Calculated values of band gap on the k-point mesh and maximum atomic spin moment for crystals that contain oxygen

Using VASP 6.6.1, PBE+U calculations were carried out for 7 crystals that contain oxygen. The table holds their calculated band gap on the k-point mesh and maximum atomic spin moment. A gap below 0.1 eV counts as zero.

```
crystal              gap on the k-point mesh (eV)  max. spin moment of an atom (μB)
GdY3Fe4O12 (Pm)                               2.9                               6.8
Rb2Fe2Sb2O7 (P-3m1)                           3.4                               4.2
Rb4Mn2NiO6 (C2/m)                             1.8                               3.8
Rb2Mn3PdO6 (R3m)                              0.2                               3.8
YMn4Cu3O12 (Im-3)                             0.0                               3.7
SrCr2Sb2O8 (R-3)                              0.9                               2.9
BaLuV2O6 (Cmmm)                               0.1                               1.5
```

Of all entries, GdY3Fe4O12 gave the largest maximum atomic spin moment (6.8 μB) and BaLuV2O6 the smallest (1.5 μB). Where the band gap on the k-point mesh was larger, the maximum atomic spin moment was usually larger too. An exception appeared between Rb2Fe2Sb2O7 and GdY3Fe4O12. The band gap on the k-point mesh was 3.4 eV for Rb2Fe2Sb2O7 and 2.9 eV for GdY3Fe4O12, but the maximum atomic spin moment was 4.2 μB and 6.8 μB, so the maximum atomic spin moment of Rb2Fe2Sb2O7 was smaller.